We calculated the band gaps of 17 crystals that contain gallium with r2SCAN+rVV10 in the unnamed plane-wave code. The table collects the results. The column of mean atomic mass comes from the formula, not from the calculations.

| crystal | mean atomic mass (u) | band gap (eV) |
|---|---|---|
| GaSb (zinc blende) | 96 | 0.5 |
| GaN (I4mm) | 42 | 0.8 |
| GaP (R-3m) | 50 | 1.0 |
| GaN (rock salt) | 42 | 1.2 |
| GaSe (P-6m2) | 74 | 1.4 |
| GaSe (R3m) | 74 | 1.4 |
| GaSe (P6_3/mmc) | 74 | 1.5 |
| Ga2GeO4 (P-42m) | 39 | 1.7 |
| Ga2S3 (Imm2) | 47 | 2.0 |
| Ga2O3 (Cmcm) | 37 | 2.4 |
| GaI3 (P2_1/c) | 113 | 2.5 |
| Ga2O3 (P-3m1) | 37 | 3.0 |
| Ga2O3 (C2/m) | 37 | 3.1 |
| GaAl3N4 (P4/mmm) | 26 | 3.2 |
| Al2GaN3 (Imm2) | 28 | 3.8 |
| LiGaO2 (R-3m) | 27 | 4.9 |
| K3GaF6 (Fm-3m) | 30 | 7.0 |

In general, the band gap is smaller for crystals whose mean atomic mass is higher. One exception is GaI3, whose mean atomic mass (113 u) is higher than that of GaN (I4mm) (42 u) while its band gap (2.5 eV) is larger than that of GaN (I4mm) (0.8 eV).